### Crystals that contain cobalt: maximum atomic spin moments

For 13 crystals that contain cobalt, the table gives the maximum atomic spin moments. These are calculated values, obtained with PBEsol in FLEUR. The mean atomic mass column is derived from the formula and is not a computed property.

| crystal | mean atomic mass (u) | max. spin moment of an atom (μB) |
|---|---|---|
| MnCoNiPd (Pmmm) | 69.7 | 3.091 |
| FeCoB2 (P2_1/m) | 34.1 | 0.824 |
| FeCoNi2 (I-4m2) | 58.0 | 2.610 |
| Al4Co2NiAg (Pmmm) | 49.0 | 0.513 |
| Co4NiRu5 (P4/mmm) | 80.0 | 1.291 |
| CoNi2 (fluorite) | 58.8 | 1.819 |
| CaCoNiBi2 (I-4m2) | 115.1 | 0.725 |
| InCo4Ge3 (R3) | 71.1 | 0.274 |
| MnCoSb4 (P2/m) | 100.2 | 2.080 |
| MnFeCo (Cmmm) | 56.6 | 2.424 |
| CoNiPd2 (P-6m2) | 82.6 | 1.991 |
| Co3Cu (P-6m2) | 60.1 | 1.612 |
| Fe2CoPd (P4mm) | 69.3 | 2.901 |

Knowing the mean atomic mass of a crystal here tells you little about its maximum atomic spin moment, because the two do not track each other in any clear way. For the 3 entries that contain palladium, the maximum atomic spin moment averages 2.661 μB. For all other entries the average is 1.417 μB. The largest maximum atomic spin moment in the table belongs to MnCoNiPd, at 3.091 μB. At the other end, InCo4Ge3 has the smallest maximum atomic spin moment, at 0.274 μB.